**Computed mean nearest-neighbour distance, effective hole mass and effective electron mass for a set of sheets that contain sulfur**

Using VASP, we computed the mean nearest-neighbour distance, effective hole mass and effective electron mass of 7 sheets that contain sulfur at the PBE+D3(BJ) level. The results are listed in the table.

```
crystal           form  mean nearest-neighbour distance (Å)  hole mass (mₑ)  electron mass (mₑ)
ScBiTe2S  single layer                                 2.88           0.383                0.15
In6Se5S       2 layers                                 2.62           2.228                0.16
ZrSeS         2 layers                                 2.62           0.210                0.43
SnS2      single layer                                 2.58           0.461                0.38
ZrS2          2 layers                                 2.56           0.268                0.49
HfS2          2 layers                                 2.54           0.259                0.43
WMo2S6    single layer                                 2.40           0.537                0.43
```

A larger effective electron mass is, for most of the crystals, accompanied by a smaller mean nearest-neighbour distance. Comparing ZrS2 and WMo2S6 shows a deviation from this behaviour, since ZrS2 combines a larger effective electron mass (0.49 mₑ against 0.43 mₑ) with a mean nearest-neighbour distance that is larger (2.56 Å against 2.40 Å). Values of the mean nearest-neighbour distance span the interval between 2.40 Å, found for WMo2S6, and 2.88 Å, found for ScBiTe2S.